Data on point defects in crystals that contain boron: distance to the site's neighbours and change in volume per atom

All distance to the site's neighbours and change in volume per atom values for the 10 point defects in crystals that contain boron below were calculated in UPET 0.3.1 at the PET-OMat-S level.

| crystal | crystal structure | defect | mean distance to neighbours (Å) | change in volume (%) |
|---|---|---|---|---|
| SrB6 | Pm-3m | Ca-doped, cell of 56 atoms | 3.0746 | -0.4 |
| B6AsP5 | Cm | S-doped, cell of 36 atoms | 2.0021 | -0.1 |
| B3As2P | Imm2 | Ge-doped, cell of 30 atoms | 2.0827 | 0.1 |
| CuBS2 | I-42d | 10% Zn | 2.3275 | 0.6 |
| InBP2 | R3m | Pb-doped, cell of 28 atoms | 2.5959 | 0.7 |
| BAs | zinc blende | 3.7% Te | 2.2375 | 1.1 |
| GaB4P5 | Cm | Be-doped, cell of 30 atoms | 2.0905 | 1.6 |
| InBAsP | P3m1 | S-doped, cell of 36 atoms | 2.4999 | 2.4 |
| BN | wurtzite | 6.25% Cl | 1.8743 | 3.8 |
| CuBSe2 | I-42d | 25% Bi | 2.3985 | 8.7 |

Across these entries, the change in volume per atom does not follow the distance to the site's neighbours in any recognizable way. Of all the crystals in the table, CuBSe2 with 25% Bi shows the largest change in volume per atom (8.7 %) and Ca-doped SrB6 the smallest (-0.4 %).